### Band gap, electron affinity and ionisation energy for films with (100) faces

This table lists band gap, electron affinity and ionisation energy for 7 films with (100) faces. All values were calculated with PBE in GPAW. Geometries were taken from an LDA relaxation done beforehand.

| crystal | crystal structure | film | band gap (eV) | electron affinity (eV) | ionisation energy (eV) |
|---|---|---|---|---|---|
| TiSnO4(100) | I-4m2 | 3.8 Å | 3.0 | 4.66 | 7.63 |
| Ga2O3(100) | C2/m | 5.9 Å | 2.4 | 4.52 | 6.97 |
| GaTlSe2(100) | I4/mcm | 3.9 Å | 1.0 | 4.49 | 5.47 |
| ZrTiO4(100) | I-4m2 | 7.7 Å | 3.1 | 3.62 | 6.71 |
| In4Se3(100) | Pnnm | 12.1 Å | 0.2 | 4.01 | 4.20 |
| Bi2TeO2(100) | I4/mmm | 7.9 Å | 0.6 | 3.47 | 4.06 |
| CO2(100) | P4_12_12 | 6.0 Å | 4.7 | 3.42 | 8.11 |

Sorting by band gap gives no clear order in electron affinity. The electron affinity ranges from 3.42 eV for CO2(100) to 4.66 eV for TiSnO4(100).